Computed band gap and formation energy for a set of crystals of space group P2/c

For 12 crystals of space group P2/c, the band gap and formation energy were computed with PBEsol using Quantum ESPRESSO, and the results are collected in the following table.

```
crystal    band gap (eV)  formation energy (eV/atom)
Hf2SiGeO8            4.8                       -2.97
ZrHfO4               4.1                       -3.56
ScTaO4               4.1                       -3.29
TaInO4               3.6                       -2.44
NbInO4               3.2                       -2.30
NbGaO4               3.1                       -2.41
TaVBi2O8             2.6                       -2.08
VInO4                1.7                       -2.06
NiWO4                0.4                       -1.69
Sc3AlN4              0.3                       -1.84
InCuO                0.0                       -0.46
TiNiSi4              0.0                       -0.38
```

The formation energies range from -3.56 eV/atom for ZrHfO4 to -0.38 eV/atom for TiNiSi4. In general, the band gap is smaller where the formation energy is higher. Compare Hf2SiGeO8 and ZrHfO4: the formation energy is higher for Hf2SiGeO8 (-2.97 eV/atom against -3.56 eV/atom), whereas the band gap of Hf2SiGeO8 is larger (4.8 eV against 4.1 eV). This does not follow the tendency. A steady decrease of the formation energy is observed on going down the group in VInO4 -2.06 eV/atom, NbInO4 -2.30 eV/atom, TaInO4 -2.44 eV/atom.